Calculations with HISS in the unnamed plane-wave code supply the density of states near the Fermi level and work function of the 8 films with (11-20) faces shown below. Structural relaxation preceded these calculations and was carried out with r2SCAN.

| crystal | crystal structure | film | DOS within 0.2 eV of the Fermi level (states/eV per atom) | work function (eV) |
|---|---|---|---|---|
| NbWSi2C4(11-20) | P3m1 | 6.3 Å | 0.14 | 4.36 |
| VSi2(11-20) | P6_222 | 7.5 Å | 0.34 | 4.50 |
| Sc3S2(11-20) | R-3m | 3.6 Å | 0.87 | 3.05 |
| Zr2S(11-20) | CdI2 type | 3.5 Å | 0.98 | 3.65 |
| YNbN2(11-20) | P6_3/mmc | 4.7 Å | 0.26 | 3.21 |
| Hf4BiAsP2(11-20) | P-6m2 | 9.3 Å | 0.24 | 4.04 |
| ScInCu(11-20) | P6_3/mmc | 4.5 Å | 0.57 | 4.13 |
| BaPdAs(11-20) | P-6m2 | 6.5 Å | 0.33 | 2.92 |

For the crystals listed, knowledge of the density of states near the Fermi level gives little indication of the work function. The largest work function in the table belongs to VSi2(11-20) (4.50 eV). The smallest is that of BaPdAs(11-20) (2.92 eV).